Values of minimum direct gaps for 11 crystals that contain germanium are given below. They were calculated with GPAW 26.7.0 at the HSE06@PBE level. The crystal structures were relaxed beforehand with PBE. The mean atomic mass needs no calculation. It is fixed by the formula.

| crystal | mean atomic mass (u) | minimum direct gap (eV) |
|---|---|---|
| HfGePb2N4 (Cm) | 90.19 | 3.096 |
| Hf3GeO8 (Cmmm) | 61.34 | 4.128 |
| Hf3GeO8 (Pmmm) | 61.34 | 3.059 |
| GeSn2N4 (P2_1/m) | 52.30 | 1.563 |
| Zr3Ge3N8 (Imm2) | 43.12 | 2.111 |
| GeSnO4 (I4_1/a) | 42.56 | 2.549 |
| Si3Ge (P3) | 39.22 | 1.242 |
| Si5Ge (I-4m2) | 35.51 | 1.189 |
| RbKGeF6 (P3m1) | 34.58 | 8.148 |
| Li4GeS3O (Cmc2_1) | 23.62 | 3.190 |
| GeSnC14 (P-42m) | 22.47 | 2.858 |

RbKGeF6 and Si5Ge mark the two ends of the minimum direct gap range. The value is 8.148 eV for RbKGeF6 and 1.189 eV for Si5Ge. Knowing the minimum direct gap of a crystal here says little about its mean atomic mass.